**Calculated density of states near the Fermi level and work function of films with (100) faces that contain aluminium**

This table lists 11 films with (100) faces that contain aluminium with their density of states near the Fermi level and work function. All values were calculated with LDA in CP2K. Before these calculations, the crystal structures had been relaxed with PBEsol.

| crystal | crystal structure | film | DOS within 0.2 eV of the Fermi level (states/eV per atom) | work function (eV) |
|---|---|---|---|---|
| Al3InAs4(100) | I4/mmm | 5.4 Å | 0.463 | 5.054 |
| MnAlGe(100) | P4/nmm | 7.7 Å | 0.618 | 4.582 |
| Al2Cu3Sn(100) | – | 11 Å, Sn at the surface | 0.282 | 4.443 |
| Al2InCu3(100) | – | 11 Å, In at the surface | 0.317 | 4.422 |
| TiAl2(100) | Cmmm | 5.9 Å | 0.713 | 4.294 |
| Zn2Al16In3(100) | – | 14 Å, Zn at the surface | 0.398 | 4.286 |
| Al2Cu(100) | C2/m | 15.9 Å | 0.383 | 4.284 |
| Al16In3Sn2(100) | – | 14 Å, Sn at the surface | 0.444 | 4.284 |
| ZnAl4Ni(100) | I422 | 9.1 Å | 0.417 | 4.202 |
| Al6In(100) | – | 14 Å, Al at the surface | 0.424 | 4.090 |
| YVAl6(100) | I4mm | 4.0 Å | 0.903 | 3.974 |

Of all entries, YVAl6(100) has the highest density of states near the Fermi level (0.903 states/eV per atom) and Al2Cu3Sn(100) the lowest (0.282 states/eV per atom). Knowing the work function of a crystal here says little about its density of states near the Fermi level. A mean density of states near the Fermi level of 0.327 states/eV per atom is found for the 3 crystals that contain copper, and one of 0.547 states/eV per atom for all others.